### Maximum atomic spin moment and gap between filled and empty levels for a set of point defects in crystals that contain nitrogen

For 8 point defects in crystals that contain nitrogen, the maximum atomic spin moment and gap between filled and empty levels were calculated with TPSS, using VASP 6.6.1, and are collected in the table below. Before these calculations, the structures had been relaxed with r2SCAN.

```
crystal	crystal structure	defect	max. spin moment of an atom (μB)	gap between filled and empty levels (eV)
Sc4AlN5	C2/m	Sc vacancy (site 1 of 2), cell of 29 atoms	0.187	0.00
BN	–	O-doped, sheet, cell of 32 atoms	0.073	0.00
AlN	wurtzite	Sn-doped, cell of 48 atoms	0.156	0.00
Si3N4	P6_3/m	N vacancy (site 2 of 2), cell of 27 atoms	0.109	0.00
ScAlN2	Cm	Ti-doped, cell of 24 atoms	0.521	0.22
MgSiN2	Pna2_1	Sb-doped, cell of 32 atoms	0.275	0.27
Ca2BrN	R-3m	Ca vacancy, cell of 27 atoms	0.392	0.44
ZrSi5N8	I-4	N vacancy (next to 3 Si), cell of 27 atoms	0.201	0.57
```

On the whole, the gap between filled and empty levels and the maximum atomic spin moment rise together: where the gap between filled and empty levels is larger, the maximum atomic spin moment is mostly larger too. An exception can be seen in the N vacancy in ZrSi5N8 and Ti-doped ScAlN2. With a gap between filled and empty levels of 0.57 eV against 0.22 eV, the N vacancy in ZrSi5N8 has the larger gap between filled and empty levels, and still its maximum atomic spin moment is smaller: 0.201 μB against 0.521 μB for Ti-doped ScAlN2.